### Work function, mean nearest-neighbour distance and density of states near the Fermi level calculated for films with (001) faces that contain copper

In this example, 13 films with (001) faces that contain copper are compared. Their work function, mean nearest-neighbour distance and density of states near the Fermi level were calculated with PBE, using GPAW.

| crystal | crystal structure | film | work function (eV) | mean nearest-neighbour distance (Å) | DOS within 0.2 eV of the Fermi level (states/eV per atom) |
|---|---|---|---|---|---|
| Fe2CuAuSb2(001) | – | 8 Å, Sb at the surface | 4.10 | 2.7072 | 1.05 |
| Fe2CuAuBi2(001) | P-4m2 | 7.6 Å | 3.83 | 2.7035 | 1.04 |
| TiCu(001) | P4/nmm | 17.8 Å | 4.13 | 2.6023 | 0.97 |
| CoCu2(001) | I4/mmm | 22.5 Å | 4.54 | 2.4971 | 0.85 |
| MgZnCuO3(001) | – | 9 Å, Cu at the surface | 5.69 | 2.0713 | 0.75 |
| NiCu2Sn(001) | Cmcm | 8.6 Å | 4.57 | 2.5960 | 0.50 |
| MgAl2Cu(001) | Cmcm | 10.7 Å | 4.20 | 2.5509 | 0.48 |
| MnCu5(001) | P2/m | 19.0 Å | 4.62 | 2.5743 | 0.45 |
| CuSb(001) | – | 7 Å, Sb at the surface | 3.50 | 2.5296 | 0.37 |
| AlCu(001) | Pmmn | 15.5 Å | 4.19 | 2.5674 | 0.36 |
| Al2CuAgAu(001) | – | 9 Å, Au at the surface | 4.46 | 2.5707 | 0.32 |
| Cu(001) | fcc | 16.3 Å | 4.52 | 2.5598 | 0.31 |
| MgCuAs(001) | P4/nmm | 19.0 Å | 3.29 | 2.6273 | 0.08 |

Of all crystals in the table, Fe2CuAuSb2(001) has the highest density of states near the Fermi level, 1.05 states/eV per atom, while MgCuAs(001) has the lowest density of states near the Fermi level, 0.08 states/eV per atom. From these values, no clear connection between density of states near the Fermi level and mean nearest-neighbour distance can be drawn. A mean density of states near the Fermi level of 0.80 states/eV per atom is found for the 3 crystals that contain gold, and one of 0.51 states/eV per atom for all the others.